Results for crystals that contain silicon: mean nearest-neighbour distances

This table holds calculated mean nearest-neighbour distances for 8 crystals that contain silicon, obtained with RPBE in SIESTA. The mean atomic mass came from the formula, not from the calculations.

| crystal | mean nearest-neighbour distance (Å) | mean atomic mass (u) |
|---|---|---|
| Si3GeO8 (Cmmm) | 1.80 | 23.74 |
| Ni3RuSi8 (Cmmm) | 2.39 | 41.82 |
| NiSi (rock salt) | 2.40 | 43.39 |
| Si7Sn (R3) | 2.40 | 39.41 |
| TiMoSi3Ge (C2) | 2.56 | 50.12 |
| MoSiGe (I4mm) | 2.66 | 65.55 |
| Ta2SiGe3 (Amm2) | 2.77 | 101.31 |
| Mg3In3Si2 (Pm) | 2.82 | 59.19 |

Of all entries, the mean nearest-neighbour distance was largest for Mg3In3Si2 (2.82 Å) and smallest for Si3GeO8 (1.80 Å). Where the mean atomic mass was higher, the mean nearest-neighbour distance was usually larger too. Ni3RuSi8 and Si7Sn went against this. Ni3RuSi8 had the higher mean atomic mass, 41.82 u against 39.41 u, but its mean nearest-neighbour distance, 2.39 Å, was smaller than the 2.40 Å of Si7Sn.